The data set covers 14 crystals that contain germanium. Their bulk moduli are computed values, from GFN1-xTB calculations run in tblite 0.8.0. Mean atomic masses are included for reference and are derived from the formulae, not from the calculations.

```
crystal,structure,bulk modulus (GPa),mean atomic mass (u)
Ge7Pb,I-42m,65.0,89.45
SiGeSn2,Imm2,65.1,84.53
SiGe8Sn3,P31m,65.8,80.44
Ge3Sn,Cm,67.8,84.15
Si4Ge6SnPb,P1,69.9,72.84
Si7GeSn2,R3m,70.9,50.66
Si4GeSn,P3m1,72.2,50.61
SiGe2Sn,P-4m2,72.5,73.01
Si4Ge5Sn,Cm,74.8,59.42
Si4Ge5Sn,Imm2,74.9,59.42
SiGe,P6_3mc,76.9,50.36
Si3GeSnC5,C222_1,189.5,33.56
Si4GeC5,P3m1,196.7,24.50
Si4GeC5,I-4m2,196.8,24.50
```

Crystals with a higher bulk modulus generally have a lower mean atomic mass, although the pattern is not without exceptions. Si4Ge5Sn (Imm2) and Si4GeSn go against this tendency. The bulk modulus of Si4Ge5Sn (Imm2) is higher (74.9 GPa compared with 72.2 GPa), but its mean atomic mass, at 59.42 u, is higher than the 50.61 u of Si4GeSn. The 3 crystals that contain carbon have a mean bulk modulus of 194.3 GPa. For the remaining entries the mean is 70.5 GPa. The highest bulk modulus in the table belongs to Si4GeC5 (I-4m2) (196.8 GPa), and the lowest to Ge7Pb (65.0 GPa).